Results for films with (001) faces: ionisation energy, mean nearest-neighbour distance and minimum direct gap

The following values are calculated, not measured: ionisation energy, mean nearest-neighbour distance and minimum direct gap for 13 films with (001) faces, obtained with r2SCAN in VASP.

```
crystal,crystal structure,film,ionisation energy (eV),mean nearest-neighbour distance (Å),minimum direct gap (eV)
SiGeO4(001),C2,12.7 Å,8.4,1.638,3.668
ZnF2(001),rutile,7.8 Å,7.7,1.940,4.283
YNbO4(001),P2/c,7.9 Å,7.5,1.937,4.138
AgReO4(001),I4_1/a,11.6 Å,7.3,1.874,2.358
AlGaS3(001),C2/m,6.8 Å,6.9,2.232,2.668
TaAlO4(001),P2/c,7.3 Å,6.9,1.860,3.434
BaCl2(001),Pnma,18.7 Å,6.9,3.088,5.707
CaCl2(001),Pnnm,6.2 Å,6.8,2.642,5.535
SnS2(001),Fd-3m,10.4 Å,6.2,2.525,1.227
AgBr(001),rock salt,14.2 Å,5.6,2.857,2.688
OsS2(001),Pa-3,5.6 Å,5.0,2.261,0.919
MgZnO2(001),I4_1/amd,4.3 Å,4.7,2.102,3.267
KNaTe(001),Pnma,4.6 Å,3.3,3.128,2.337
```

Crystals with a higher ionisation energy tend to have a smaller mean nearest-neighbour distance, although the trend is not strict. This does not hold for BaCl2(001) and MgZnO2(001). Although the ionisation energy of BaCl2(001) is higher (6.9 eV compared with 4.7 eV), its mean nearest-neighbour distance is larger (3.088 Å compared with 2.102 Å). For TaAlO4(001) the ionisation energy is 6.9 eV, and for CaCl2(001) it is 6.8 eV, so the two are close. Their mean nearest-neighbour distances, however, are 1.860 Å and 2.642 Å. Of the crystals listed, SiGeO4(001) has the highest ionisation energy, at 8.4 eV, while KNaTe(001) has the lowest, at 3.3 eV.